Calculations with r2SCAN in GPAW give the work function and surface energy of 12 films with (110) faces, collected in the table.

```
crystal,crystal structure,film,work function (eV),surface energy (J/m²)
YAg(110),CsCl type,15.2 Å,3.4,1.08
NbP(110),I4_1md,5.9 Å,3.8,2.25
Zr2Cu(110),I4/mmm,6.8 Å,3.9,1.84
ScZn(110),CsCl type,11.7 Å,3.9,1.45
TaFeSb(110),half-Heusler,10.4 Å,4.1,2.23
SnTe(110),rock salt,11.3 Å,4.4,0.35
Al2Ru(110),I4/mmm,13.4 Å,4.4,1.89
WAs(110),I4_1md,7.1 Å,4.5,1.42
TaNbRu2(110),P4/mmm,10.7 Å,4.6,2.51
SnAs(110),rock salt,12.1 Å,4.6,0.52
Cu2AgPt(110),Pmm2,8.8 Å,4.9,1.27
Ir(110),fcc,12.2 Å,5.0,3.09
```

The largest work function belongs to Ir(110) (5.0 eV), the smallest to YAg(110) (3.4 eV). The data give no clear link between the work function and the surface energy.